The table below lists the lattice parameter a, maximum zone-centre phonon frequency without LO shift and minimum optical phonon frequency of 6 crystals of space group P4/nmm that contain selenium, all calculated with PET-OMat-S in UPET 0.3.1.

\begin{tabular}{lrrr}
\hline
crystal & a (Å) & max. phonon at Γ, no LO shift (cm⁻¹) & min. optical phonon at Γ (cm⁻¹) \\
\hline
InAgSe2 & 4.03 & 184.7 & 25 \\
NaAuSe & 4.22 & 158.2 & -78 \\
HfSiSe & 3.59 & 328.9 & 88 \\
CuBiSeO & 3.94 & 410.0 & 45 \\
NaAgSe & 4.28 & 157.3 & 50 \\
NaCuSe & 4.09 & 176.5 & 33 \\
\hline
\end{tabular}

On the whole, lattice parameter a and maximum zone-centre phonon frequency without LO shift pull in opposite directions here: where the lattice parameter a is larger, the maximum zone-centre phonon frequency without LO shift is usually lower. Exceptions exist. For CuBiSeO, the lattice parameter a is 3.94 Å and the maximum zone-centre phonon frequency without LO shift 410.0 cm⁻¹, for HfSiSe they are 3.59 Å and 328.9 cm⁻¹, so the lattice parameter a of CuBiSeO is larger while its maximum zone-centre phonon frequency without LO shift is higher. Splitting the table, the 3 entries that contain sodium come out at a mean lattice parameter a of 4.20 Å, compared with 3.85 Å for the remainder. In the phonon table, a negative frequency stands for an imaginary one. It means the structure is not stable in this form.